### Crystals of three elements, with refractive index, density and effective electron mass

Calculated refractive index, density and effective electron mass are tabulated for 12 crystals of three elements. Calculations were done with PBEsol in VASP.

```
crystal,structure,long-wavelength refractive index,density (g/cm³),electron mass (mₑ)
K4SeS,R-3m,1.8,2.12,0.3
Mg4CdS5,I-4m2,2.1,2.68,0.2
Ca2SbCl,P3m1,2.4,2.98,0.3
Li2PtCl6,Fm-3m,1.9,3.39,0.5
MgCdS2,I-42d,2.2,3.53,0.2
Mg3Te2Se,I-4m2,2.3,3.66,0.2
B5As2P3,R3m,3.1,3.98,0.3
NbVO5,Cm,2.4,4.10,1.2
SrAsH,R3m,2.8,4.23,0.3
CaCu2O2,I4_1/amd,2.6,5.14,0.2
HfSnO4,R-3m,2.3,9.27,0.4
Hf2SN2,P-3m1,3.0,9.98,0.4
```

A tendency is seen: as the density rises, the refractive index mostly rises with it. The trend is not followed by HfSnO4 and B5As2P3. The density of HfSnO4 is higher (9.27 g/cm³, against 3.98 g/cm³ for B5As2P3), while the refractive index of HfSnO4, at 2.3, is lower than the 3.1 of B5As2P3. One more exception concerns MgCdS2 and Ca2SbCl. The density is higher for MgCdS2 (3.53 g/cm³) than for Ca2SbCl (2.98 g/cm³), while the refractive index of MgCdS2 (2.2) is lower than that of Ca2SbCl (2.4). B5As2P3 has the highest refractive index in the table, at 3.1. K4SeS has the lowest, at 1.8.